**Lattice parameter c and Young's modulus across crystals of space group Cmc2_1 that contain phosphorus**

For 8 crystals of space group Cmc2_1 that contain phosphorus, the table gives the lattice parameter c and Young's modulus as calculated with SevenNet-l3i5 in SevenNet 0.13.0.

| crystal | c (Å) | Young's modulus (GPa) |
|---|---|---|
| BaSrHgP2 | 7.3035 | 49.7 |
| BaSrZnP2 | 7.4926 | 50.8 |
| BaSrCuP2 | 7.2173 | 52.6 |
| BaSrCdP2 | 7.4977 | 53.1 |
| Si2P2O | 5.8272 | 62.3 |
| Al3As2P | 6.5355 | 88.6 |
| MoP2 | 5.0514 | 164.8 |
| B3AsP2 | 5.4046 | 210.8 |

The Young's modulus mostly decreases as the lattice parameter c increases: a larger lattice parameter c usually comes with a lower Young's modulus. The tendency does not hold for BaSrCdP2 and BaSrHgP2. With a lattice parameter c of 7.4977 Å, BaSrCdP2 exceeds BaSrHgP2 (7.3035 Å) in this respect, but its Young's modulus of 53.1 GPa is higher than that of BaSrHgP2, which is 49.7 GPa. Along BaSrZnP2 7.4926 Å, BaSrCdP2 7.4977 Å, BaSrHgP2 7.3035 Å, one element descends its group, while the lattice parameter c follows no consistent direction.